# Oxygen-doped crystals: calculated substitution energy, change in volume per atom and distance to the site's neighbours

This table collects calculated substitution energy, change in volume per atom and distance to the site's neighbours for 14 oxygen-doped crystals, obtained with MACE-MPA-0 in MACE 0.3.16.

| crystal | crystal structure | defect | substitution energy (eV) | change in volume (%) | mean distance to neighbours (Å) |
|---|---|---|---|---|---|
| LaY4N5 | R-3m | O-doped, cell of 30 atoms | −3.59 | −0.37 | 2.5251 |
| ZrHfNbN3 | Imm2 | O-doped, cell of 30 atoms | −1.56 | 0.98 | 2.4202 |
| Zr2CN | R-3m | O-doped, cell of 28 atoms | −1.92 | 0.06 | 2.3865 |
| Zr8CN7 | C2/m | O-doped, cell of 32 atoms | −1.67 | 0.12 | 2.3761 |
| Hf4CN2 | I-4m2 | O-doped, cell of 35 atoms | −1.72 | 0.27 | 2.3456 |
| Zr2HfTi2N5 | Cm | O-doped, cell of 30 atoms | −1.64 | 0.30 | 2.3429 |
| YSc3InN5 | R3m | O-doped, cell of 40 atoms | −3.05 | −0.20 | 2.3374 |
| Zn3N2 | Ia-3 | O-doped, cell of 40 atoms | −2.65 | 0.56 | 2.2433 |
| Nb2CS | P6_3/mmc | O-doped, cell of 32 atoms | −1.80 | −0.19 | 2.2144 |
| Ti2CN | R-3m | O-doped, cell of 28 atoms | −3.53 | −0.15 | 2.2073 |
| Ga6PN5 | P3m1 | O-doped, cell of 36 atoms | −1.56 | 1.34 | 2.0909 |
| Cu2NF | P-4m2 | O-doped, cell of 32 atoms | −2.63 | 0.44 | 1.9477 |
| SnC | P3m1 | O-doped, cell of 24 atoms | −2.70 | 1.40 | 1.4340 |
| Th3B2C3 | P2/m | O-doped, cell of 32 atoms | −1.40 | −1.07 | 1.3435 |

No clear trend links the change in volume per atom to the substitution energy here.

Only neutral defects are included. Atoms added or removed are exchanged with the pure elements.